### Band gap and effective hole mass of crystals of three elements

Using GPAW 26.7.0 with GLLB-SC, we obtained the band gap and effective hole mass of 14 crystals of three elements, listed in the table below. The crystal structures had been relaxed with LDA before these calculations.

| crystal | band gap (eV) | hole mass (mₑ) |
|---|---|---|
| Tl2TeCl6 (Fm-3m) | 3.5 | 3.32 |
| Sr2IBr3 (P-6m2) | 6.9 | 3.22 |
| Ta3VO10 (Pm) | 2.9 | 3.01 |
| TaSbO5 (Pm) | 3.6 | 2.33 |
| TiPbO4 (Cmmm) | 2.6 | 1.79 |
| TiSi5N8 (I-4) | 4.5 | 1.46 |
| SnPbO3 (Amm2) | 3.3 | 1.02 |
| HfSi7C8 (P3m1) | 1.9 | 0.88 |
| Zn4SeS3 (P3m1) | 3.1 | 0.43 |
| MgHgS2 (R3m) | 1.9 | 0.40 |
| Zn6TeSe5 (R3) | 2.3 | 0.32 |
| HfPtGe (half-Heusler) | 1.5 | 0.32 |
| LiBeAs (P4/nmm) | 1.9 | 0.32 |
| GaIn2P3 (Cm) | 1.7 | 0.22 |

The band gap is largest for Sr2IBr3 at 6.9 eV and smallest for HfPtGe at 1.5 eV. In most pairs of crystals, the one with the larger band gap also has the larger effective hole mass. Compare TiSi5N8 and Ta3VO10: the band gap is 4.5 eV for TiSi5N8 and 2.9 eV for Ta3VO10, while the effective hole mass is 1.46 mₑ and 3.01 mₑ. Against the tendency, the effective hole mass of TiSi5N8 is smaller.